# Films with (010) faces that contain nitrogen: work function and surface energy

The table lists work function and surface energy for 12 films with (010) faces that contain nitrogen. All values were calculated with PBEsol in VASP.

```
crystal          crystal structure    film  work function (eV)  surface energy (J/m²)
ZrHfTiN3(010)                 Imm2   6.7 Å                 2.5                    1.6
ScInN2(010)                   C2/m   4.8 Å                 4.1                    2.4
ZrHf2Ti2N5(010)               Imm2   6.6 Å                 2.4                    1.6
Sc5GaN6(010)                  C2/m   4.7 Å                 3.5                    3.1
Zr2HfN3(010)                  C2/m   4.8 Å                 3.5                    3.1
Zr6CN5(010)                   Cmmm  13.7 Å                 2.4                    1.5
AlBN2(010)                  Pmn2_1   5.0 Å                 4.6                    5.6
Zr3CN2(010)                   Immm   4.6 Å                 2.5                    1.8
Hf3TiN2(010)                  Amm2   7.5 Å                 3.6                    2.6
Zr4HfN5(010)                  Immm   4.5 Å                 2.7                    1.7
ZrTi3N4(010)                  C2/m   4.6 Å                 3.1                    3.0
HfTiN2(010)                   Pmmn   4.4 Å                 2.8                    1.6
```

The trend is positive. A larger work function usually comes with a higher surface energy. The trend fails for ScInN2(010) and Sc5GaN6(010). By work function, ScInN2(010) is ahead: 4.1 eV against 3.5 eV. By surface energy, the result is lower for ScInN2(010): 2.4 J/m² against 3.1 J/m². The 7 crystals that contain zirconium have a mean surface energy of 2.0 J/m². The others average 3.1 J/m². For surface energy, AlBN2(010) leads with 5.6 J/m². Zr6CN5(010) comes last with 1.5 J/m².